**Crystals of three elements: mean nearest-neighbour distance and maximum atomic spin moment**

For 10 crystals of three elements, mean nearest-neighbour distance and maximum atomic spin moment were calculated with PW91, using GPAW 26.7.0. The table gives the results.

| crystal | mean nearest-neighbour distance (Å) | max. spin moment of an atom (μB) |
|---|---|---|
| Mn2SeS (P3m1) | 2.47 | 4.3 |
| MnInNi2 (Heusler) | 2.62 | 3.5 |
| NbMnRu2 (Heusler) | 2.68 | 3.4 |
| NaCrS2 (R-3m) | 2.54 | 2.8 |
| MnFeNi2 (P-6m2) | 2.48 | 2.4 |
| ZrNiF6 (Fm-3m) | 2.01 | 1.8 |
| NbMn2Al (Heusler) | 2.60 | 1.2 |
| TiAl2Co (Heusler) | 2.63 | 0.6 |
| Mn2AlW (Heusler) | 2.55 | 0.5 |
| InCuO2 (P-6m2) | 2.19 | 0.2 |

Mn2SeS has the largest maximum atomic spin moment in the table, 4.3 μB. InCuO2 has the smallest, 0.2 μB. Across these crystals, mean nearest-neighbour distance does not follow maximum atomic spin moment in any clear way. Split the table into the 3 crystals that contain aluminium and the rest. The mean maximum atomic spin moment is 0.8 μB in the first group and 2.6 μB in the second.